For 19 point defects in crystals that contain sulfur, the outward shift of the neighbours, maximum gap near the Fermi level and maximum shift of a host atom were calculated with GFN1-xTB, using tblite 0.8.0, and the results are collected in the following table.

| crystal | crystal structure | defect | mean outward shift of neighbours (Å) | max. gap near the Fermi level (eV) | max. shift of a host atom (Å) |
|---|---|---|---|---|---|
| PtSeS | – | S-on-Pt antisite, sheet, cell of 36 atoms | −0.09 | 1.1 | 0.17 |
| WSeS | R3m | S vacancy, cell of 35 atoms | −0.07 | 0.9 | 0.14 |
| W3MoSe2S6 | Cm | S-on-Se antisite (next to 3 W), cell of 36 atoms | 0.00 | 1.5 | 0.03 |
| WMoS4 | – | W-on-Mo antisite, sheet, cell of 36 atoms | −0.03 | 1.7 | 0.03 |
| W5Se4S6 | Cm | Se-on-S antisite (site 4 of 6), cell of 30 atoms | 0.02 | 1.5 | 0.02 |
| WMoSe2S2 | Cm | Mo-on-W antisite (next to 2 S and 4 Se), cell of 24 atoms | 0.03 | 0.9 | 0.03 |
| ZrSeS | Imma | Se vacancy, cell of 23 atoms | −0.09 | 0.3 | 0.14 |
| W4Se7S | P3m1 | S-on-Se antisite (site 6 of 7), cell of 36 atoms | −0.03 | 1.1 | 0.04 |
| W3MoSeS7 | P3m1 | Se vacancy, cell of 47 atoms | −0.10 | 0.2 | 0.17 |
| W4TeS7 | P3m1 | S vacancy (site 3 of 7), cell of 35 atoms | −0.10 | 0.6 | 0.12 |
| MoSeS | P6_3mc | Se vacancy, +1.5% biaxial strain in the (0001) plane, cell of 23 atoms | −0.13 | 0.5 | 0.21 |
| TiSeS | – | Se vacancy, sheet, cell of 35 atoms | 0.37 | 0.5 | 0.38 |
| W3MoS8 | P-6m2 | S vacancy (site 1 of 4), cell of 47 atoms | −0.06 | 0.2 | 0.07 |
| PtS2 | – | Pt vacancy, sheet, cell of 35 atoms | −0.26 | 0.8 | 0.69 |
| W2Se3S | P3m1 | S-on-Se antisite (site 3 of 3), cell of 24 atoms | −0.02 | 1.4 | 0.02 |
| WS2 | P6_3/mmc | S vacancy, −1.5% biaxial strain in the (0001) plane, cell of 23 atoms | −0.05 | 0.4 | 0.07 |
| WMoSeS3 | P3m1 | Mo-on-W antisite, cell of 24 atoms | 0.03 | 1.4 | 0.03 |
| W4SeS7 | P3m1 | S-on-Se antisite, cell of 48 atoms | −0.02 | 1.4 | 0.02 |
| W2SeS3 | Pmm2 | S-on-Se antisite, cell of 24 atoms | −0.02 | 1.6 | 0.02 |

On the whole, a larger maximum shift of a host atom is accompanied by a smaller maximum gap near the Fermi level, though some exceptions occur. The trend does not hold for the Pt vacancy in PtS2 and the S vacancy in W3MoS8: although the Pt vacancy in PtS2 has the larger maximum shift of a host atom of the two (0.69 Å against 0.07 Å), its maximum gap near the Fermi level of 0.8 eV is larger than the 0.2 eV of the S vacancy in W3MoS8. Another case of this kind is found when the S-on-Pt antisite in PtSeS is compared with the S vacancy in WS2. The larger maximum shift of a host atom belongs to the S-on-Pt antisite in PtSeS (0.17 Å versus 0.07 Å), but a maximum gap near the Fermi level of 1.1 eV is obtained for it, which is larger than the 0.4 eV of the S vacancy in WS2.